The table below gives the defect formation energy and maximum shift of a host atom of 12 point defects in crystals that contain indium, calculated with SevenNet-l3i5 in SevenNet 0.13.0.

```
crystal,crystal structure,defect,defect formation energy (eV),max. shift of a host atom (Å)
ZnIn2O4,spinel,"In vacancy, cell of 27 atoms",7.9,0.21
AlInAsP,Cc,"Al-on-As antisite, cell of 32 atoms",2.3,0.15
Al5InN6,Cm,"Cu interstitial, cell of 37 atoms",4.3,0.15
GaIn5P6,P3m1,"Ga interstitial, cell of 37 atoms",2.0,0.10
GaInTeSe,–,"Se-on-Te antisite, sheet, cell of 36 atoms",-0.4,0.08
Sc5InN6,P-3m1,"Li interstitial, cell of 37 atoms",2.0,0.26
Al2In2Te3Se3,–,"Te-on-In antisite (5-fold site), sheet, cell of 20 atoms",1.1,0.29
Sc6InN7,C2/m,"In-on-Sc antisite (site 3 of 3), cell of 28 atoms",4.7,0.05
InAgSe2O8,C2/m,"O vacancy (site 1 of 3), cell of 35 atoms",0.7,0.54
LiIn,CsCl type,"Li-on-In antisite, cell of 32 atoms",0.6,0.06
ScZr2InN4,R3m,"In-on-Zr antisite (site 1 of 2), cell of 32 atoms",5.0,0.10
AlIn4AsP4,R3m,"Li interstitial, cell of 31 atoms",-0.5,0.09
```

The defect formation energy and the maximum shift of a host atom do not appear to be related in any consistent way here. If the table is divided according to whether the crystals contain selenium, the 3 that do have a mean defect formation energy of 0.5 eV and the rest 3.1 eV. Energies are quoted for neutral defects and refer to atoms being exchanged with the pure elements.